Calculated net spin moment per atom, mean nearest-neighbour distance, density of states near the Fermi level and surface energy of films with (100) faces

The table below gives the net spin moment per atom, mean nearest-neighbour distance, density of states near the Fermi level and surface energy of 14 films with (100) faces, as calculated with PBE in the unnamed plane-wave code.

| crystal | crystal structure | film | net moment per atom (μB) | mean nearest-neighbour distance (Å) | DOS within 0.2 eV of the Fermi level (states/eV per atom) | surface energy (J/m²) |
|---|---|---|---|---|---|---|
| Ni3Pt(100) | C2/m | 4.2 Å | 0.7 | 2.491 | 1.8 | 1.8 |
| Co4NiRh2(100) | Imm2 | 6.5 Å | 1.3 | 2.435 | 1.3 | 2.2 |
| FeNi3(100) | Pmmn | 4.1 Å | 1.2 | 2.426 | 1.3 | 2.0 |
| FeNi(100) | C2/m | 12.4 Å | 1.7 | 2.480 | 1.0 | 2.0 |
| FeCo(100) | Cmmm | 7.1 Å | 2.3 | 2.399 | 1.0 | 2.5 |
| Fe2CoNi(100) | Imm2 | 4.9 Å | 2.0 | 2.415 | 0.9 | 2.2 |
| CoCu(100) | C2/m | 16.4 Å | 0.8 | 2.439 | 0.9 | 1.7 |
| Mn2AlAs(100) | P2_1 | 9.4 Å | 1.1 | 2.427 | 0.7 | 1.3 |
| Mn2AlSb(100) | P2_1 | 9.9 Å | 1.3 | 2.557 | 0.7 | 0.8 |
| MnFeGe4(100) | I422 | 11.9 Å | 0.6 | 2.446 | 0.6 | 1.3 |
| La2NiS4(100) | I4/mmm | 11.7 Å | 0.1 | 2.542 | 0.6 | 0.4 |
| Mn2AlB2(100) | Cmmm | 8.7 Å | 0.6 | 2.009 | 0.5 | 3.1 |
| YTiO3(100) | Pnma | 8.6 Å | 0.2 | 2.016 | 0.3 | 1.1 |
| TiVO4(100) | Pmn2_1 | 5.8 Å | 0.2 | 1.773 | 0.2 | 0.9 |

Of all crystals listed, FeCo(100) has the largest net spin moment per atom, at 2.3 μB, and La2NiS4(100) the smallest, at 0.1 μB. A tendency can be seen for the net spin moment per atom to be larger where the density of states near the Fermi level is higher.

An exception is seen with Ni3Pt(100) and Fe2CoNi(100): Ni3Pt(100) has the higher density of states near the Fermi level (1.8 states/eV per atom against 0.9 states/eV per atom), yet its net spin moment per atom (0.7 μB) is smaller than that of Fe2CoNi(100) (2.0 μB). For the 5 crystals that contain iron, the mean net spin moment per atom is 1.6 μB. For the remaining ones, it is 0.7 μB.